### Calculated distance to the site's neighbours and change in volume per atom for point defects in crystals that contain silicon

For 17 point defects in crystals that contain silicon, distance to the site's neighbours and change in volume per atom were calculated with MACE-MPA-0 in MACE. The table sums up what came out.

```
crystal     crystal structure                                           defect  mean distance to neighbours (Å)  change in volume (%)
TiNb2MoSi8               C222                                         12.5% Bi                           2.9679                   6.6
WSi2                   I4/mmm    25% Sn, +2% biaxial strain in the (001) plane                           2.7326                   5.9
Si5C                     P2/m                        O-doped, cell of 24 atoms                           1.5314                   5.4
Ni2SiO4                spinel                        S-doped, cell of 28 atoms                           2.0297                   4.2
SiO2                   C222_1                                         4.17% As                           2.3249                   2.6
ZrTi2NbSi8                 Cm                       Sb-doped, cell of 48 atoms                           2.6662                   1.7
Co4Si3Ge                   R3                       Al-doped, cell of 32 atoms                           2.6060                   1.6
Si3SnO8                  C2/m                       Ge-doped, cell of 36 atoms                           1.9061                   1.5
SiGe                     R-3m                       Sb-doped, cell of 28 atoms                           2.6056                   1.4
LaNbSi2O8               I-4m2                       Ga-doped, cell of 48 atoms                           1.8827                   1.1
ZrSiC2                 P6_3mc   25% Sc, +1% biaxial strain in the (0001) plane                           2.1736                   0.3
Ru4Si3Ge                   R3                       Ir-doped, cell of 32 atoms                           2.7382                   0.1
CoPtSiGe               Pmc2_1                       Ni-doped, cell of 32 atoms                           2.5798                   0.1
CoPtSi4                  R-3m                       Fe-doped, cell of 24 atoms                           2.3385                  -0.1
Ta2Si3C5                I-4m2                                            10% N                           1.9679                  -0.8
Si11Ge                   P3m1                        N-doped, cell of 48 atoms                           2.0454                  -2.7
Si                   P6_3/mmc  25% N, −1.5% biaxial strain in the (0001) plane                           2.0941                 -17.9
```

We could not find any clear link between change in volume per atom and distance to the site's neighbours in these results. The change in volume per atom is largest for TiNb2MoSi8 with 12.5% Bi, at 6.6 %, and smallest for Si with 25% N, at -17.9 %.